# Distance to the site's neighbours, gap between filled and empty levels and change in volume per atom of lead-doped crystals that contain silicon from calculation

Here you find 8 lead-doped crystals that contain silicon with their distance to the site's neighbours, gap between filled and empty levels and change in volume per atom, each calculated with r2SCAN in the unnamed plane-wave code.

```
crystal	crystal structure	defect	mean distance to neighbours (Å)	gap between filled and empty levels (eV)	change in volume (%)
CdSiP2	I-42d	Pb-doped, cell of 40 atoms	2.799	0.54	1.56
Si	Cmcm	Pb-doped, cell of 60 atoms	2.580	0.66	1.40
Si4GeSnC4	I-4	Pb-doped, cell of 40 atoms	2.429	0.96	1.86
BaCuSi2P3	P2_1/m	Pb-doped, cell of 28 atoms	2.634	0.67	3.79
SiO2	P3_221	Pb-doped, cell of 27 atoms	2.026	3.07	5.10
Ag2SiTe3	Cmc2_1	Pb-doped, cell of 36 atoms	3.160	0.00	1.54
GaCuSiO4	Cc	Pb-doped, cell of 42 atoms	2.368	0.00	4.05
SiSn6O8	F-43m	Pb-doped, cell of 30 atoms	2.226	1.62	0.57
```

- Split the table into the 3 crystals that contain oxygen and the rest. The mean gap between filled and empty levels is 1.56 eV in the first group and 0.57 eV in the second.
- In general, a larger distance to the site's neighbours goes with a smaller gap between filled and empty levels in this table.
- Compare Pb-doped BaCuSi2P3 and Pb-doped GaCuSiO4: the distance to the site's neighbours is 2.634 Å for Pb-doped BaCuSi2P3 and 2.368 Å for Pb-doped GaCuSiO4, while the gap between filled and empty levels is 0.67 eV and 0.00 eV. So Pb-doped BaCuSi2P3 has the larger distance to the site's neighbours but a larger gap between filled and empty levels.